Crystals that contain barium compared by effective electron mass, effective hole mass and band gap

For 6 crystals that contain barium, the following table gives the effective electron mass, effective hole mass and band gap as calculated with SCAN in VASP 6.6.1. The atomic positions and cell shapes were relaxed in advance, using r2SCAN. The mean atomic mass is included for reference and follows from the formula alone.

| crystal | structure | electron mass (mₑ) | hole mass (mₑ) | mean atomic mass (u) | band gap (eV) |
|---|---|---|---|---|---|
| BaTiO3 | I4/m | 3.47 | 2.237 | 47 | 2.864 |
| BaZrO3 | I4/m | 1.73 | 2.270 | 55 | 3.665 |
| Ba3HfGeO7 | I4mm | 0.61 | 5.550 | 65 | 2.900 |
| Ba2Bi2O5 | P2_1/c | 0.59 | 1.461 | 86 | 2.177 |
| BaLi2Ta2O7 | I4/mmm | 0.44 | 1.471 | 52 | 2.612 |
| Ba2TiPbO6 | P4/mmm | 0.29 | 1.320 | 63 | 1.046 |

The band gap and the effective electron mass mostly go up together in this table: a larger band gap usually comes with a larger effective electron mass. BaZrO3 goes against this: its band gap is larger than that of BaTiO3 (3.665 eV against 2.864 eV), yet its effective electron mass is smaller (1.73 mₑ against 3.47 mₑ).

BaTiO3 and Ba3HfGeO7 are almost twins in band gap (2.864 eV and 2.900 eV) but not in effective electron mass, where they reach 3.47 mₑ and 0.61 mₑ. The effective electron mass ranges from 0.29 mₑ for Ba2TiPbO6 up to 3.47 mₑ for BaTiO3.